### Calculated ionisation energy, band gap and electron affinity of films with (100) faces

Calculated with HSE06@PBE in GPAW 26.7.0, the ionisation energy, band gap and electron affinity of 16 films with (100) faces are collected in the table below. All geometries come from an earlier relaxation with PBE.

| crystal | crystal structure | film | ionisation energy (eV) | band gap (eV) | electron affinity (eV) |
|---|---|---|---|---|---|
| SiO2(100) | P4_32_12 | 7.6 Å | 9.387 | 7.4 | 2.02 |
| HfO2(100) | rutile | 12.1 Å | 8.942 | 5.8 | 3.10 |
| Sr2MgB2O6(100) | C2/m | 12.0 Å | 5.761 | 4.8 | 0.94 |
| CdSO4(100) | Pmn2_1 | 6.6 Å | 8.949 | 4.6 | 4.33 |
| CaH2(100) | Pnma | 5.9 Å | 6.097 | 4.4 | 1.68 |
| Ta2O5(100) | Cmmm | 7.7 Å | 7.687 | 4.4 | 3.29 |
| Zr2SiSnO8(100) | I-4m2 | 10.2 Å | 8.122 | 4.3 | 3.82 |
| Zn3SO2(100) | Imm2 | 3.5 Å | 7.534 | 4.1 | 3.46 |
| ZnSiN2(100) | Pna2_1 | 13.2 Å | 6.531 | 3.4 | 3.13 |
| LiAg3Cl4(100) | C2/m | 12.8 Å | 7.158 | 3.1 | 4.08 |
| Al2InP3(100) | Cmc2_1 | 17.9 Å | 6.060 | 2.4 | 3.66 |
| YAl3N4(100) | C2/m | 19.8 Å | 4.406 | 2.2 | 2.20 |
| Si2Ge(100) | C2/m | 5.9 Å, H-capped | 5.235 | 2.2 | 3.07 |
| BaZnPF(100) | P4/nmm | 8.3 Å | 4.290 | 2.0 | 2.34 |
| Si2Sn(100) | I-4m2 | 8.3 Å, H-capped | 4.843 | 1.4 | 3.40 |
| Pb5SeS4(100) | C2/m | 18.5 Å | 4.995 | 1.2 | 3.77 |

As a general tendency, a higher ionisation energy goes with a larger band gap in this table. Compare Zn3SO2(100) with Sr2MgB2O6(100). The ionisation energy of Zn3SO2(100) is higher (7.534 eV against 5.761 eV), yet its band gap (4.1 eV) is smaller than that of Sr2MgB2O6(100) (4.8 eV). At the top of the band gap range sits SiO2(100) with 7.4 eV. At the bottom is Pb5SeS4(100) with 1.2 eV. Mean band gap: 5.1 eV for the 7 crystals that contain oxygen, 2.5 eV for all others.